### Refractive index, band gap and effective electron mass of crystals of four elements

For this part of the report, 14 crystals of four elements were calculated with EV93 in VASP 6.6.1, and their refractive index, band gap and effective electron mass are given in the table. Before these calculations, all structures had been relaxed with r2SCAN. Unlike the other columns, the mean atomic mass did not come from the calculations, since it follows from the formula alone.

```
crystal     structure  long-wavelength refractive index  band gap (eV)  mean atomic mass (u)  electron mass (mₑ)
Zn2AlCuTe4      I-42m                             2.898            1.6                    91               0.137
Mg2AlCuTe4      I-42m                             2.584            1.9                    81               0.198
SiGeSn2O8       I-4m2                             1.975            2.1                    39               0.246
Mg2CdSeS2      Cmc2_1                             2.087            3.1                    51               0.277
MgCdSnS3         P3m1                             3.041            0.9                    59               0.299
Mg2AlGa3O8         Cm                             1.857            3.3                    29               0.307
Mg2Al3GaO8         Cm                             1.772            4.5                    23               0.365
CuAgBi2O4       P-6m2                             2.470            0.8                    82               0.474
InTlTeS4          I-4                             2.761            1.4                    82               0.586
Al2CuAgO4       P-6m2                             2.340            1.1                    36               0.731
Sc2CuAgO4       P-6m2                             2.375            1.9                    41               0.847
SrCa3Nb2O9      P-3m1                             1.958            3.3                    36               0.926
La2CdSiO6         R-3                             2.176            4.0                    51               0.979
Ti2SiGeO8       I-4m2                             2.404            2.8                    27               3.979
```

The highest refractive index in the table was found for MgCdSnS3, at 3.041, while the lowest refractive index was that of Mg2Al3GaO8, at 1.772. Crystals with a larger band gap tended to have a lower refractive index. The trend was broken by Mg2AlCuTe4 and Al2CuAgO4: although the band gap of Mg2AlCuTe4 (1.9 eV) was larger than that of Al2CuAgO4 (1.1 eV), its refractive index (2.584) was higher than that of Al2CuAgO4 (2.340). For the 9 crystals that contain oxygen, the mean refractive index came to 2.147, compared with 2.674 for all the others.